# Table of computed band gaps for crystals of space group Immm that contain oxygen

We compute the band gaps of 6 crystals of space group Immm that contain oxygen with LDA, using SIESTA, and collect the results in the table below. The geometries stem from an earlier relaxation at the PBE level. The mean atomic mass does not come from the calculations but follows directly from the formula. Measured band gaps are usually larger than those that LDA gives.

| crystal | mean atomic mass (u) | band gap (eV) |
|---|---|---|
| CrWO4 | 50 | 0.318 |
| Li2PdO2 | 30 | 0.953 |
| Nb3CrO8 | 38 | 0.000 |
| V3CrO8 | 28 | 0.000 |
| Zr2HfO6 | 51 | 3.232 |
| Ta3CrO8 | 60 | 0.000 |

With almost equal mean atomic mass, 50 u for CrWO4 and 51 u for Zr2HfO6, the two crystals still differ clearly in band gap: 0.318 eV against 3.232 eV. We find no clear trend linking the mean atomic mass to the band gap across these crystals.